Computed maximum shift of a host atom and outward shift of the neighbours of bismuth vacancies

The table lists maximum shift of a host atom and outward shift of the neighbours for 7 bismuth vacancies, calculated at the SevenNet-l3i5 level with SevenNet.

| crystal | crystal structure | defect | max. shift of a host atom (Å) | mean outward shift of neighbours (Å) |
|---|---|---|---|---|
| Bi | R-3m | Bi vacancy, cell of 31 atoms | 0.2 | -0.22 |
| BaMg2Bi2 | P-3m1 | Bi vacancy, +1.5% biaxial strain in the (0001) plane, cell of 29 atoms | 0.3 | 0.02 |
| Na3Bi | P6_3/mmc | Bi vacancy, cell of 23 atoms | 0.3 | 0.11 |
| CsBi2 | cubic Laves | Bi vacancy, cell of 23 atoms | 0.2 | 0.11 |
| LuScBiSb | R3m | Bi vacancy, cell of 27 atoms | 0.3 | 0.24 |
| CoSnBi2O6 | R3 | Bi vacancy (site 2 of 2), cell of 29 atoms | 0.9 | 0.31 |
| Bi13O20 | I23 | Bi vacancy (4-fold site), cell of 32 atoms | 0.8 | 0.82 |

The outward shift of the neighbours ranges from -0.22 Å for the Bi vacancy in Bi to 0.82 Å for the Bi vacancy in Bi13O20. In general, the outward shift of the neighbours is larger where the maximum shift of a host atom is larger. Compare the Bi vacancy in BaMg2Bi2 with the Bi vacancy in CsBi2: the maximum shift of a host atom is 0.3 Å against 0.2 Å, while the outward shift of the neighbours is 0.02 Å against 0.11 Å, so the outward shift of the neighbours of the Bi vacancy in BaMg2Bi2 is smaller despite its larger maximum shift of a host atom.